Below are 9 crystals that contain nitrogen with their band gap and effective electron mass. All values were calculated with PW91 in SIESTA 5.4.2. The structures had already been relaxed with PBE before any of these calculations.

| crystal | structure | band gap (eV) | electron mass (mₑ) |
|---|---|---|---|
| BaTeCNCl | P2_1/m | 2.73 | 1.425 |
| ScAlInN3 | P3m1 | 1.65 | 0.525 |
| LaScGaN3 | P3m1 | 0.69 | 0.425 |
| Sc5In3N8 | Pmm2 | 0.96 | 0.339 |
| Si2Ge3PbN8 | Pm | 1.24 | 0.328 |
| Al5Ga2BN8 | P3m1 | 3.03 | 0.317 |
| Al3GaInN5 | R3m | 1.32 | 0.228 |
| ScAl2GaIn2N6 | Cm | 1.52 | 0.206 |
| Ga6P5N | C222 | 0.77 | 0.098 |

The effective electron mass is largest for BaTeCNCl, at 1.425 mₑ, and smallest for Ga6P5N, at 0.098 mₑ. The effective electron mass does not follow the band gap in any clear way in this set. Averaged over the 5 crystals that contain gallium, the effective electron mass is 0.255 mₑ. For the others it is 0.654 mₑ.